In the table, 12 crystals of space group C2/m are given with their bulk modulus, Poisson's ratio, volume per atom and minimum optical phonon frequency, which were obtained from PET-OMat-S calculations in UPET.

```
crystal,bulk modulus (GPa),Poisson's ratio,volume per atom (Å³),min. optical phonon at Γ (cm⁻¹)
CrCoB8,263.88,0.20,7.42,206
Ti4CN3,262.36,0.23,9.76,194
TiTa2NbO8,206.91,0.31,11.87,-77
W2MoSi4Ge2,193.93,0.20,14.20,150
Ni5Pd2,189.06,0.33,12.18,113
TaGaO4,172.69,0.34,12.89,84
Co4Ru,161.13,0.25,11.51,142
Nb5Ag3,136.95,0.38,18.20,33
MnCo3,132.00,0.18,10.91,129
Hf4CdPt,124.66,0.33,20.59,23
AuPd3Sn4,88.37,0.40,21.38,51
Li2IrO3,44.94,0.31,13.23,-151
```

- For CrCoB8, a bulk modulus of 263.88 GPa is calculated, which is the highest in the table. The lowest bulk modulus is that of Li2IrO3, 44.94 GPa.
- In general, the bulk modulus is lower where the volume per atom is larger.
- This does not hold for every pair. W2MoSi4Ge2 has a larger volume per atom than MnCo3 (14.20 Å³ against 10.91 Å³), but a higher bulk modulus (193.93 GPa against 132.00 GPa).

Imaginary phonon frequencies are given as negative values in this table, and their presence indicates that the structure is not stable as it stands.